# Summary of work function and density of states near the Fermi level in films with (10-11) faces

For 11 films with (10-11) faces, work function and density of states near the Fermi level were calculated with r2SCAN in the unnamed code and are tabulated below. Structures were relaxed beforehand with PBE.

| crystal | crystal structure | film | work function (eV) | DOS within 0.2 eV of the Fermi level (states/eV per atom) |
|---|---|---|---|---|
| CuAu4(10-11) | R-3m | 7.6 Å | 5.07 | 0.308 |
| Sn4As3(10-11) | R-3m | 10.7 Å | 4.51 | 0.323 |
| Ga3Ge2(10-11) | R-3m | 10.5 Å | 4.19 | 0.371 |
| FeCu4(10-11) | R-3m | 8.8 Å | 4.47 | 0.455 |
| Pt3Te4(10-11) | R-3m | 10.4 Å | 4.98 | 0.494 |
| ZrCo6Ge6(10-11) | P6/mmm | 7.6 Å | 4.89 | 0.702 |
| Ni4Pd(10-11) | R-3m | 8.9 Å | 4.62 | 0.862 |
| Co6MoSi6(10-11) | P6/mmm | 3.7 Å | 4.83 | 0.979 |
| TiCo6Ge6(10-11) | P6/mmm | 3.8 Å | 4.74 | 0.987 |
| NiPd(10-11) | R-3m | 4.6 Å | 4.86 | 0.988 |
| Zr(10-11) | hcp | 14.8 Å | 3.84 | 1.209 |

No clear link between the density of states near the Fermi level and the work function appears here. Of all entries, CuAu4(10-11) has the largest work function, at 5.07 eV, and Zr(10-11) the smallest, at 3.84 eV.